Worked example: distance to the site's neighbours and density of states near the Fermi level of point defects in crystals that contain aluminium

The following table collects the distance to the site's neighbours and density of states near the Fermi level for 9 point defects in crystals that contain aluminium. Every entry comes from a calculation with r2SCAN in GPAW.

| crystal | crystal structure | defect | mean distance to neighbours (Å) | DOS within 0.4 eV of the Fermi level (states/eV per atom) |
|---|---|---|---|---|
| V2AlC | P6_3/mmc | 25% Zn | 2.81 | 0.556 |
| Al2Cu | I4/mcm | 25% Ti | 2.67 | 0.405 |
| AlCo | CsCl type | 25% Zn | 2.45 | 0.340 |
| Al | fcc | Zn-doped, cell of 27 atoms | 2.82 | 0.337 |
| TiTa2AlC2 | P3m1 | 25% Nb | 2.15 | 0.326 |
| Zn3Al5 | P2/m | 16.7% Mg | 2.85 | 0.321 |
| ZrAl3 | I4/mmm | 16.7% Hg | 2.96 | 0.305 |
| Al2CuIr | P4/mmm | 25% Zn | 2.59 | 0.266 |
| LiAl2Pd | Heusler | Mn-doped, cell of 32 atoms | 2.55 | 0.238 |

Of all the crystals listed, V2AlC with 25% Zn has the highest density of states near the Fermi level, 0.556 states/eV per atom, while Mn-doped LiAl2Pd has the lowest, 0.238 states/eV per atom. In this set of crystals, knowing the distance to the site's neighbours tells us little about the density of states near the Fermi level. V2AlC with 25% Zn and Zn-doped Al have almost equal distance to the site's neighbours, 2.81 Å and 2.82 Å. Their density of states near the Fermi level, however, is quite different, 0.556 states/eV per atom for V2AlC with 25% Zn and 0.337 states/eV per atom for Zn-doped Al.